**Calculated effective hole mass and effective electron mass of crystals that contain gallium**

We calculated the effective hole mass and effective electron mass of 17 crystals that contain gallium with LDA. The calculations used GPAW. The table gives the results. All geometries had been optimized with PBE before this work. The mean atomic mass is not a calculated result. It follows from the formula.

| crystal | hole mass (mₑ) | electron mass (mₑ) | mean atomic mass (u) |
|---|---|---|---|
| Ga8As3P5 (Pm) | 0.14 | 0.07 | 59 |
| AlGaInP3 (Imm2) | 0.21 | 0.11 | 51 |
| GaIn2P3 (C222_1) | 0.17 | 0.04 | 65 |
| YGa5N6 (P3m1) | 0.62 | 0.17 | 43 |
| AlGa5N6 (Cm) | 0.45 | 0.19 | 38 |
| Li2AlGaO4 (C222_1) | 2.64 | 0.45 | 22 |
| AlGaIn2S6 (R3) | 0.64 | 0.08 | 52 |
| AlGa2As2P (P3m1) | 0.13 | 0.06 | 58 |
| GaP (R-3m) | 0.19 | 0.25 | 50 |
| YGaIn2N4 (Cm) | 1.19 | 0.10 | 56 |
| Ga4Te5S (P1) | 0.62 | 0.13 | 95 |
| Al2GaAs2P (P3m1) | 0.16 | 0.08 | 51 |
| Al2GaSbAs2 (I-4m2) | 0.11 | 0.05 | 66 |
| YAl2GaO6 (R3) | 2.05 | 0.37 | 31 |
| GaAlN2 (Pmn2_1) | 0.61 | 0.25 | 31 |
| NbGaO4 (Cmmm) | 1.83 | 0.55 | 38 |
| AlGaInP3 (Cc) | 0.22 | 0.11 | 51 |

The effective hole mass ranges from 0.11 mₑ for Al2GaSbAs2 to 2.64 mₑ for Li2AlGaO4. The effective electron mass largely follows the effective hole mass. Crystals with a larger effective hole mass mostly show a larger effective electron mass. An exception is AlGaIn2S6. Its effective hole mass of 0.64 mₑ is larger than the 0.19 mₑ of GaP. Its effective electron mass of 0.08 mₑ is smaller than the 0.25 mₑ of GaP.